# Films with (001) faces: minimum direct gap and electron affinity

This table collects the calculated minimum direct gap and electron affinity of 8 films with (001) faces. All values come from PBE calculations carried out in VASP. Before these calculations, the crystal structures were relaxed with LDA.

```
crystal       crystal structure                   film  minimum direct gap (eV)  electron affinity (eV)
LiF(001)              rock salt                 17.6 Å                     6.98                     0.8
NaF(001)              rock salt                 11.3 Å                     5.84                     1.0
Sc2AlN3(001)               Cmcm                  8.7 Å                     0.64                     2.9
TiO2(001)                     –  9 Å, O at the surface                     2.55                     3.8
SiO2(001)              P4_12_12                  8.6 Å                     3.85                     4.1
TaNO(001)                P2_1/c                 10.1 Å                     1.85                     5.0
AlGaO3(001)                C2/m                 11.0 Å                     1.77                     5.1
Ti3S2O4(001)                  –  9 Å, S at the surface                     0.59                     5.5
```

There is a general tendency for a larger electron affinity to be accompanied by a smaller minimum direct gap. The tendency does not hold for SiO2(001) and Sc2AlN3(001). Here the crystal with the larger electron affinity, SiO2(001) (4.1 eV against 2.9 eV), has the larger minimum direct gap (3.85 eV against 0.64 eV). Of the crystals listed, LiF(001) has the largest minimum direct gap (6.98 eV) and Ti3S2O4(001) the smallest minimum direct gap (0.59 eV).